Below are calculated ionisation energy, band gap and electron affinity for 7 sheets that contain oxygen. The calculations used r2SCAN and ran in VASP. Before these calculations, the structures had been relaxed with r2SCAN+D3(BJ).

```
crystal           form  ionisation energy (eV)  band gap (eV)  electron affinity (eV)
AlClO         3 layers                    8.22           6.85                    1.37
SnO2          2 layers                    8.69           3.00                    5.69
BiBrO     single layer                    7.57           2.87                    4.70
PbO           2 layers                    4.92           2.81                    2.11
ZnCdH4O4      2 layers                    4.26           2.74                    1.52
PtO2          2 layers                    7.28           1.82                    5.46
SnO           3 layers                    4.39           0.63                    3.75
```

Crystals with a higher ionisation energy mostly have a larger band gap as well. The rule is not strict, though. The tendency does not hold for SnO2 and AlClO. With 8.69 eV against 8.22 eV, SnO2 has the higher ionisation energy, but with 3.00 eV against 6.85 eV, its band gap is smaller. The band gap ranges from 0.63 eV for SnO up to 6.85 eV for AlClO.